**Point defects in crystals that contain selenium: calculated defect formation energy and maximum gap near the Fermi level**

This table records the calculated defect formation energy and maximum gap near the Fermi level for 13 point defects in crystals that contain selenium. All calculations were done with PBE in SIESTA 5.4.2.

```
crystal,crystal structure,defect,defect formation energy (eV),max. gap near the Fermi level (eV)
Zn2SeS,P-4m2,"Zn interstitial, cell of 33 atoms",3.47,1.1
Pb2SeS,R-3m,"Se-on-Pb antisite, cell of 28 atoms",2.59,0.5
Zn2InAgSe4,Cm,"In vacancy, cell of 31 atoms",2.52,0.5
Cs2Ni3Se4,Fmmm,"Ni-on-Se antisite, cell of 36 atoms",3.92,0.4
PtSe2,–,"Se-on-Pt antisite, sheet, cell of 36 atoms",0.59,0.9
Zn2TeSe,P3m1,"Te interstitial, cell of 37 atoms",2.80,0.5
SnSeS,–,"S-on-Sn antisite (next to 2 S and 4 Se), sheet, cell of 36 atoms",2.11,1.0
CsPt2Se3,R-3m,"Pt-on-Se antisite, cell of 24 atoms",2.64,1.1
LuYSe2F2,R-3m,"Lu vacancy, cell of 23 atoms",7.57,2.1
Pb7SeS6,C2/m,"Pb vacancy (site 4 of 4), cell of 27 atoms",2.54,0.8
Hf3TiSe8,–,"Se-on-Hf antisite, sheet, cell of 36 atoms",4.97,0.4
Sn2SeS3,Ima2,"Sn vacancy (next to 4 S and 2 Se), cell of 23 atoms",3.45,0.7
GaTlSeS,–,"S-on-Se antisite, sheet, cell of 36 atoms",-0.03,0.5
```

No clear connection between the defect formation energy and the maximum gap near the Fermi level was found in this set. The defects were neutral, and their energies referred to atoms exchanged with the pure elements.